**Calculated volume per atom and density of states near the Fermi level of crystals of three elements**

Calculations with rev-vdW-DF2, carried out in VASP 6.6.1, provide the volume per atom and density of states near the Fermi level of the 15 crystals of three elements listed below.

```
crystal    structure  volume per atom (Å³)  DOS within 0.2 eV of the Fermi level (states/eV per atom)
Sc2Te2S         R-3m                 25.25                                                       0.19
CrCuTe2        P-4m2                 24.42                                                       0.58
Zn2TeSe         C2/m                 23.91                                                       0.28
PtTeSe         P-3m1                 22.84                                                       0.36
PtTeS           P3m1                 22.37                                                       0.42
Ga2Ge2Se5      P-3m1                 22.22                                                       0.19
Cu2Br2O         Pmmm                 21.63                                                       1.15
VSn2S6         P-3m1                 21.13                                                       0.33
PtSeS           P3m1                 19.21                                                       0.17
Mo3Se2S4        P3m1                 18.52                                                       0.39
CuPbO2        P4/nmm                 15.92                                                       0.26
Nb2GaC           R3m                 14.50                                                       0.40
Ni3Pt2Ru3       P4mm                 12.98                                                       1.34
WGeO4         P4/mmm                  9.84                                                       0.54
PtH2O2         P-3m1                  8.87                                                       0.36
```

No clear relation between volume per atom and density of states near the Fermi level is apparent in this table. Of the crystals in the table, Sc2Te2S has the largest volume per atom, at 25.25 Å³, and PtH2O2 has the smallest, at 8.87 Å³.